Band gap and maximum atomic spin moment for a set of sheets that contain bismuth

The table lists band gap and maximum atomic spin moment for 8 sheets that contain bismuth. All values were obtained from HSE06 calculations in VASP 6.6.1. Geometry relaxation had been carried out with PBE before these calculations.

```
crystal      band gap (eV)  max. spin moment of an atom (μB)
CrBi2Te2S2            0.00                               3.9
Mn2BiPS6              0.00                               4.1
MnBi2Te2S2            1.09                               4.5
MnBi2Te2Se2           1.37                               4.5
MnBi2Se4              1.42                               4.5
MnBi2Te4              1.47                               4.5
MnBi2S4               1.81                               4.5
VBiBr6                2.33                               1.9
```

No clear relation between band gap and maximum atomic spin moment is apparent in this table. Crystals that contain sulfur (4 in total) have a mean band gap of 0.73 eV, against 1.65 eV for the others.